Computed electron affinity, mean nearest-neighbour distance, minimum direct gap and ionisation energy for films that contain magnesium

The table lists the electron affinity, mean nearest-neighbour distance, minimum direct gap and ionisation energy of 12 films that contain magnesium, calculated with PBE in Quantum ESPRESSO.

```
crystal,crystal structure,film,electron affinity (eV),mean nearest-neighbour distance (Å),minimum direct gap (eV),ionisation energy (eV)
MgTi2O5(010),Cmcm,9.8 Å,5.091,1.8689,2.69,7.6
MgV2O6(010),C2/m,6.9 Å,4.680,1.7251,2.88,7.5
MgZn2CdO4(010),Cm,8.4 Å,4.477,1.9759,1.33,5.8
MgZnCdO3(11-20),P3m1,6.3 Å,4.199,1.9879,1.00,5.2
MgZnF4(100),P-42_1m,4.7 Å,4.150,1.9532,4.76,8.9
MgS(10-10),P6_3mc,10.5 Å,3.967,2.3785,0.35,4.3
MgZnSeS(11-20),P3m1,10.1 Å,3.569,2.3816,2.43,6.0
MgZnO2(110),P4/mmm,6.4 Å,3.429,2.1326,2.47,4.6
SrMg2N2(11-20),P-3m1,3.6 Å,2.627,2.1106,0.50,3.1
MgO(110),rock salt,15.0 Å,2.538,2.0786,2.12,4.7
MgSiN2(010),Pna2_1,16.2 Å,2.470,1.8148,3.23,5.5
CsMgCl3(11-20),P6_3/mmc,7.4 Å,2.023,2.6932,4.75,6.8
```

The ionisation energy mostly rose with the minimum direct gap across the table. MgZnO2(110) and MgZn2CdO4(010) went against this tendency. MgZnO2(110) had the larger minimum direct gap (2.47 eV against 1.33 eV), yet its ionisation energy (4.6 eV) was lower than that of MgZn2CdO4(010) (5.8 eV). A further departure was recorded for MgSiN2(010) relative to MgTi2O5(010). Its minimum direct gap was larger (3.23 eV against 2.69 eV), and its ionisation energy was nevertheless lower (5.5 eV against 7.6 eV). The largest minimum direct gap in the table belonged to MgZnF4(100) (4.76 eV), the smallest to MgS(10-10) (0.35 eV).